Calculated values of formation energy, density and mean nearest-neighbour distance follow for 9 crystals that contain silicon. Method: PET-OMat-S. Program: UPET. Unlike the other columns, mean atomic mass is not a calculated value. It is set by the formula.

```
crystal              formation energy (eV/atom)  density (g/cm³)  mean nearest-neighbour distance (Å)  mean atomic mass (u)
HfTiSi2 (Pmc2_1)                          -0.77            7.266                                2.535                 70.63
YRu3Si2 (P6/mmm)                          -0.64            7.673                                2.556                 74.71
Nb2MoSi6 (C222)                           -0.51            5.786                                2.566                 50.03
HfV3Si3Ge (Pm)                            -0.40            6.937                                2.482                 61.03
Co3Si2 (P-6m2)                            -0.32            6.520                                2.279                 46.59
Nb4Zn3Ga6Si3 (Pmm2)                       -0.24            7.150                                2.641                 66.90
SiGe5Sn2 (Ima2)                            0.07            4.930                                2.532                 78.58
Si4Ge5Sn3C4 (Cm)                           0.22            5.327                                2.153                 54.98
InSi (I-4m2)                               0.43            5.488                                2.790                 71.45
```

The formation energy ranges from -0.77 eV/atom for HfTiSi2 to 0.43 eV/atom for InSi. Sorting by formation energy roughly reverses the order by density. A higher formation energy mostly means a lower density. An exception: Nb4Zn3Ga6Si3 has a higher formation energy than Nb2MoSi6 (-0.24 eV/atom, -0.51 eV/atom), but a higher density (7.150 g/cm³, 5.786 g/cm³).